**Poisson's ratio, elastic constant C13 and minimum optical phonon frequency for a set of crystals of three elements**

Here we collect calculated values of the Poisson's ratio, elastic constant C13 and minimum optical phonon frequency for 6 crystals of three elements. Every value comes from MACE-MPA-0 calculations run in MACE 0.3.16.

```
crystal    structure  Poisson's ratio  C13 (GPa)  min. optical phonon at Γ (cm⁻¹)
Zr4AlC3     P6_3/mmc             0.23        103                               49
Ba4SrO5         I4/m             0.26         40                               42
SrZnO2        P4/mmm             0.27         63                             -228
MgZn4S5        I-4m2             0.32         57                               61
Ni3Ag3Sn2       P4mm             0.35         74                               55
TiInO3           R3c             0.35        113                               97
```

Of the crystals listed, TiInO3 has the highest minimum optical phonon frequency (97 cm⁻¹) and SrZnO2 the lowest (-228 cm⁻¹). As a general trend, a crystal with a higher Poisson's ratio tends to have a higher minimum optical phonon frequency too. The trend does not hold for SrZnO2 and Zr4AlC3. Although the Poisson's ratio of SrZnO2 is higher (0.27 against 0.23), its minimum optical phonon frequency of -228 cm⁻¹ is lower than the 49 cm⁻¹ of Zr4AlC3.

In the table, a negative frequency stands for an imaginary one. An imaginary frequency means that the structure is not stable in this form.